This table gives calculated values of the density of states near the Fermi level, degree of spin polarisation near the Fermi level and maximum atomic spin moment for 10 crystals of space group P4/mmm, obtained with r2SCAN in the unnamed plane-wave code. All calculations used structures previously relaxed with PBEsol.

```
crystal    DOS within 0.2 eV of the Fermi level (states/eV per atom)  degree of spin polarisation (%)  max. spin moment of an atom (μB)
Fe6CuPt                                                         0.85                               70                               3.0
Sr2TiFeO6                                                       0.09                               25                               3.0
Fe6AuPt                                                         0.95                               73                               3.0
Fe6AgPt                                                         0.96                               73                               3.0
MnAl2Ir                                                         0.48                               19                               2.8
MnAl2Co                                                         0.34                                2                               2.6
CoPt                                                            0.74                               60                               2.2
Ba2VCrO6                                                        0.29                               87                               2.1
PrBi2IO4                                                        0.12                               84                               1.9
Ni8AsC                                                          1.08                               37                               1.0
```

In this set of crystals, maximum atomic spin moment and degree of spin polarisation near the Fermi level appear to be unrelated. Averaged over the 4 crystals that contain iron, the maximum atomic spin moment is 3.0 μB, compared with 2.1 μB for the rest.